# Table of calculated distance to the site's neighbours, density of states near the Fermi level and change in volume per atom: point defects in crystals that contain tantalum

The table lists the distance to the site's neighbours, density of states near the Fermi level and change in volume per atom of 13 point defects in crystals that contain tantalum, calculated with PBE in the unnamed plane-wave code.

| crystal | crystal structure | defect | mean distance to neighbours (Å) | DOS within 0.4 eV of the Fermi level (states/eV per atom) | change in volume (%) |
|---|---|---|---|---|---|
| TaNi3 | Pmmn | Ti-doped, cell of 32 atoms | 2.592 | 0.65 | -0.5 |
| Ta3CN2 | Amm2 | Ti-doped, cell of 36 atoms | 2.179 | 0.26 | -0.4 |
| TaNbCN | Pmm2 | O-doped, cell of 32 atoms | 2.280 | 0.44 | -0.3 |
| TaZnB4 | Pmmm | 3.12% C | 1.679 | 0.18 | -0.1 |
| TaMoC2 | P-6m2 | 25% Nb | 2.279 | 0.51 | 0.0 |
| TaW2Mo2N5 | P-6m2 | 5% C | 2.193 | 0.49 | 0.1 |
| HfTa2C3 | Immm | Nb-doped, cell of 30 atoms | 2.271 | 0.28 | 0.1 |
| Hf2Ta3Nb3C8 | Cm | 12.5% O | 2.361 | 0.31 | 0.2 |
| Ti2TaVSi4 | Pmm2 | Nb-doped, cell of 32 atoms | 2.820 | 0.57 | 1.2 |
| TaSiC2 | P3m1 | P-doped, cell of 48 atoms | 2.203 | 0.17 | 2.1 |
| TaMoN2 | P-3m1 | 4.17% P | 2.364 | 0.42 | 2.2 |
| Sc5Ta5Ge6 | Pm | 8.33% Bi | 3.015 | 0.62 | 2.4 |
| Ta2NbN3 | P-6 | 16.7% Bi | 2.329 | 0.23 | 3.8 |

Sc5Ta5Ge6 with 8.33% Bi has the largest distance to the site's neighbours in the table, at 3.015 Å, and TaZnB4 with 3.12% C the smallest, at 1.679 Å. Crystals with a higher density of states near the Fermi level mostly have a larger distance to the site's neighbours as well. Counter to this tendency, the distance to the site's neighbours of TaW2Mo2N5 with 5% C (2.193 Å) is smaller than that of Ta2NbN3 with 16.7% Bi (2.329 Å), even though the density of states near the Fermi level of TaW2Mo2N5 with 5% C is higher (0.49 states/eV per atom vs 0.23 states/eV per atom). Likewise, TaMoC2 with 25% Nb reaches a higher density of states near the Fermi level than Hf2Ta3Nb3C8 with 12.5% O, 0.51 states/eV per atom compared with 0.31 states/eV per atom, while its distance to the site's neighbours is smaller, with 2.279 Å for TaMoC2 with 25% Nb and 2.361 Å for Hf2Ta3Nb3C8 with 12.5% O.